## Calculated lattice parameter a and net spin moment per atom of crystals of space group P-62m that contain phosphorus

This table contains 9 crystals of space group P-62m that contain phosphorus. Their lattice parameter a and net spin moment per atom were computed in the unnamed plane-wave code with PBE.

```
crystal      a (Å)  net moment per atom (μB)
FeCo2MoP2   5.7685                      0.44
MnNiP       5.8585                      0.78
Mn3Co3AsP2  5.9107                      1.02
Mn3Ni3AsP2  5.9592                      0.86
Co2NiRhP2   6.0243                      0.14
Mn2P        6.0730                      1.15
Mn3Cu3AsP2  6.2469                      1.01
Mn3Ru3AsP2  6.2817                      1.25
Mn3Pd3AsP2  6.4796                      1.24
```

A tendency is seen for the net spin moment per atom to rise with the lattice parameter a: a larger lattice parameter a mostly goes with a larger net spin moment per atom. Against the trend, a larger lattice parameter a is found for Co2NiRhP2 than for MnNiP (6.0243 Å and 5.8585 Å), whereas the net spin moment per atom of Co2NiRhP2 is smaller: 0.14 μB, compared with 0.78 μB.